**Computed values of maximum shift of a host atom and defect formation energy for potassium interstitials**

The following table gives the calculated maximum shift of a host atom and defect formation energy of 8 potassium interstitials. The calculations were carried out with PBE in VASP.

```
crystal   crystal structure                                                                      defect  max. shift of a host atom (Å)  defect formation energy (eV)
KAu4Sn2              I4/mcm                                            K interstitial, cell of 29 atoms                            0.7                         0.668
KNaSb2O6                 R3                                            K interstitial, cell of 31 atoms                            2.1                        −0.217
K2NaCl3               P-3m1  K interstitial, −1.2% biaxial strain in the (0001) plane, cell of 25 atoms                            2.7                         2.162
KLaTe2                 R-3m                                            K interstitial, cell of 29 atoms                            0.5                         1.075
K2TaNbO6              Fm-3m                                            K interstitial, cell of 31 atoms                            0.5                         5.309
KNaTe                  Pnma                                            K interstitial, cell of 25 atoms                            0.8                         2.022
KNaCl2               P4/mmm                                            K interstitial, cell of 33 atoms                            1.0                         1.417
K2PdC2                P-3m1                                            K interstitial, cell of 31 atoms                            0.7                         0.922
```

Within this set of crystals, the defect formation energy shows no evident dependence on the maximum shift of a host atom. The values of the defect formation energy extend from −0.217 eV, obtained for the K interstitial in KNaSb2O6, up to 5.309 eV, obtained for the K interstitial in K2TaNbO6.